**Calculated refractive index and mean nearest-neighbour distance of crystals that contain hafnium**

Using VASP, the refractive index and mean nearest-neighbour distance of 6 crystals that contain hafnium were calculated with PBE. The results are tabulated below.

```
crystal	structure	long-wavelength refractive index	mean nearest-neighbour distance (Å)
HfSnO4	P2_1/m	2.2	2.0522
CsRbHfF6	P3m1	1.5	2.2504
ZrHfTiGeO8	Pmmm	2.4	1.9836
HfPbO3	P4mm	2.4	2.1548
HfSi2O6	C2	1.6	1.6656
ZrHfO4	Pban	2.3	2.0624
```

Across the table, the mean nearest-neighbour distance shows no clear dependence on the refractive index. Of the listed crystals, CsRbHfF6 has the largest mean nearest-neighbour distance, at 2.2504 Å, and HfSi2O6 the smallest, at 1.6656 Å.